Computed values for boron interstitials: defect formation energy and density of states near the Fermi level

This table covers 14 boron interstitials. For each, the defect formation energy and density of states near the Fermi level were computed with r2SCAN. VASP was used.

```
crystal   crystal structure                            defect  defect formation energy (eV)  DOS within 0.4 eV of the Fermi level (states/eV per atom)
ZrZn2           cubic Laves  B interstitial, cell of 25 atoms                          1.20                                                      0.724
Ta4Co3               P6/mmm  B interstitial, cell of 29 atoms                          0.31                                                      0.840
Ge                    Pm-3m  B interstitial, cell of 33 atoms                          2.07                                                      0.418
TiTaCN                  R3m  B interstitial, cell of 29 atoms                          3.85                                                      0.314
NbB2                 P6/mmm  B interstitial, cell of 25 atoms                          7.31                                                      0.281
HfB2                 P6/mmm  B interstitial, cell of 25 atoms                          8.67                                                      0.137
ZrAs               P6_3/mmc  B interstitial, cell of 33 atoms                          2.55                                                      0.417
AlPt                  P2_13  B interstitial, cell of 33 atoms                          2.82                                                      0.178
ZrTa2C3                Immm  B interstitial, cell of 31 atoms                          3.35                                                      0.249
TiNbB2                 Amm2  B interstitial, cell of 29 atoms                          2.26                                                      0.331
Ti                      fcc  B interstitial, cell of 28 atoms                         −0.76                                                      1.411
Al3Rh2Ru             P4/mmm  B interstitial, cell of 25 atoms                          2.28                                                      0.235
YB2C2                P4/mbm  B interstitial, cell of 41 atoms                          2.47                                                      0.141
Ta2VB6                 R-3m  B interstitial, cell of 37 atoms                          5.76                                                      0.365
```

Of all entries, the defect formation energy of the B interstitial in HfB2 is highest (8.67 eV). That of the B interstitial in Ti is lowest (−0.76 eV). A tendency is seen between defect formation energy and density of states near the Fermi level. Where the defect formation energy is higher, the density of states near the Fermi level is mostly lower. Against this tendency, the density of states near the Fermi level of the B interstitial in Ta2VB6 (0.365 states/eV per atom) is higher than that of the B interstitial in Al3Rh2Ru (0.235 states/eV per atom), although the B interstitial in Ta2VB6 has a higher defect formation energy (5.76 eV against 2.28 eV). The tendency is likewise broken by the B interstitial in TiTaCN and the B interstitial in YB2C2. For the B interstitial in TiTaCN, a defect formation energy of 3.85 eV is obtained. For the B interstitial in YB2C2, 2.47 eV is obtained. So the B interstitial in TiTaCN has the higher defect formation energy. Its density of states near the Fermi level of 0.314 states/eV per atom is still higher than that of the B interstitial in YB2C2 (0.141 states/eV per atom). The crystals that contain boron number 5. A mean defect formation energy of 5.29 eV is found for them, against 1.96 eV for the rest.

The defect energies are for neutral defects, with atoms exchanged with the pure elements.